Calculated band gap and density for crystals of space group C2/m that contain fluorine

This table covers 11 crystals of space group C2/m that contain fluorine. Its columns give the band gap and density. The numbers come from PBEsol calculations run in the unnamed plane-wave code.

| crystal | band gap (eV) | density (g/cm³) |
|---|---|---|
| Na3ClF2 | 4.87 | 2.519 |
| RbK5F6 | 6.04 | 2.839 |
| Na4AlGaNi2F14 | 1.35 | 3.592 |
| Rb5KF6 | 5.69 | 3.736 |
| Li2VO2F | 0.00 | 3.894 |
| Cs2LiGaH4F2 | 2.33 | 4.031 |
| ZrIn2F6 | 2.66 | 4.205 |
| Rb4FeAgF8 | 0.00 | 4.257 |
| La2SeNF | 2.00 | 6.038 |
| Ba6NO3F2 | 0.00 | 6.071 |
| Co2NF | 0.00 | 6.973 |

Take the 3 crystals that contain rubidium. Their band gap averages 3.91 eV. The other crystals average 1.65 eV. A pattern appears when we sort by band gap. As the band gap becomes larger, the density mostly becomes lower. Some crystals may break the pattern. Here is one exception. The band gap of La2SeNF is 2.00 eV, and that of Li2VO2F is 0.00 eV. So La2SeNF has the larger band gap. But the density of La2SeNF is higher: 6.038 g/cm³, compared with 3.894 g/cm³ for Li2VO2F.